The table lists the density of states near the Fermi level, mean nearest-neighbour distance and density of 14 crystals of three elements, calculated with PBE in VASP.

```
crystal           structure  DOS within 0.2 eV of the Fermi level (states/eV per atom)  mean nearest-neighbour distance (Å)  density (g/cm³)
HfTaN2                 Imm2                                                      0.574                                 2.25             14.1
Hf3CN2                 Immm                                                      0.260                                 2.28             13.3
Fe2Co3Au3             P-4m2                                                      0.833                                 2.62             13.2
Hf2NiRu              P4/mmm                                                      0.735                                 2.77             12.9
FeNi2Ir                Pmm2                                                      1.184                                 2.53             12.5
MgIn3Pt2                R3m                                                      0.444                                 2.76              9.5
MoPbO3     cubic perovskite                                                      0.425                                 2.18              9.0
MnCo2Ni                Pmma                                                      1.613                                 2.47              8.7
Ti2RhRu              P4/mmm                                                      0.823                                 2.68              8.4
InCdSn2             Heusler                                                      0.554                                 3.27              7.2
ZnCuSi                P-62m                                                      0.396                                 2.47              6.0
VNiSi          half-Heusler                                                      1.327                                 2.37              5.6
Fe2PBr                  R3m                                                      1.083                                 2.22              5.0
Al4CoCu              P4/mmm                                                      0.503                                 2.47              4.1
```

The largest mean nearest-neighbour distance belongs to InCdSn2 and the smallest mean nearest-neighbour distance to MoPbO3. No clear link between the density of states near the Fermi level and the mean nearest-neighbour distance appears in these data.